This table lists the elastic constant C13 and formation energy of 12 crystals of space group P-3m1 that contain oxygen, as calculated with SevenNet-0+D3(BJ) in SevenNet.

| crystal | C13 (GPa) | formation energy (eV/atom) |
|---|---|---|
| YGa2InO6 | 131 | -2.3139 |
| AlGa2InO6 | 123 | -2.0900 |
| GaInCu2O4 | 113 | -1.2258 |
| AlGaCu2O4 | 109 | -1.7461 |
| Ba3ZrHf2O9 | 106 | -3.4624 |
| ScGaCu2O4 | 101 | -1.8697 |
| Ba3ZrSn2O9 | 92 | -2.7148 |
| BaMgAg2P2O8 | 63 | -2.2015 |
| BaSr2MgGe2O8 | 48 | -2.6082 |
| K2BaMgP2O8 | 35 | -2.7096 |
| Rb2BaMgP2O8 | 26 | -2.6373 |
| CdH2O2 | 24 | -1.1133 |

- The highest elastic constant C13 in the table belongs to YGa2InO6 (131 GPa), the lowest to CdH2O2 (24 GPa).
- There is no clear link between formation energy and elastic constant C13 among these crystals.
- Elastic constant C13 averages 115 GPa among the 5 crystals that contain gallium and 56 GPa among the others.
- For Ba3ZrSn2O9, formation energy is -2.7148 eV/atom and elastic constant C13 is 92 GPa. For K2BaMgP2O8, formation energy is nearly the same at -2.7096 eV/atom, while elastic constant C13 is clearly different at 35 GPa.